The following table contains calculated values of effective hole mass and estimated Vickers hardness for 6 crystals of space group I-4m2 that contain arsenic. The calculations were carried out in GPAW with LDA. No calculation is needed for the mean atomic mass, since it follows from the formula of each crystal.

| crystal | hole mass (mₑ) | mean atomic mass (u) | estimated Vickers hardness (GPa) |
|---|---|---|---|
| Al2GaAs2P | 0.22 | 50.75 | 6.68 |
| AlGa2AsP2 | 0.22 | 50.55 | 7.26 |
| Al3SbAs2 | 0.21 | 58.76 | 5.53 |
| Al3Sb2As | 0.18 | 66.56 | 4.98 |
| AlIn2AsP2 | 0.16 | 65.58 | 5.34 |
| Al2GaSbAs2 | 0.16 | 65.88 | 5.63 |

The estimated Vickers hardness ranges from 4.98 GPa for Al3Sb2As to 7.26 GPa for AlGa2AsP2. As a rule, crystals with a higher estimated Vickers hardness are seen to have a lower mean atomic mass, although there are exceptions.

The trend does not hold everywhere. Compared with Al3SbAs2, Al2GaSbAs2 has a higher estimated Vickers hardness (5.63 GPa against 5.53 GPa), but its mean atomic mass is higher (65.88 u against 58.76 u). The table can be split into the 3 crystals that contain gallium and the rest. The mean estimated Vickers hardness is 6.52 GPa for the first group and 5.28 GPa for the second.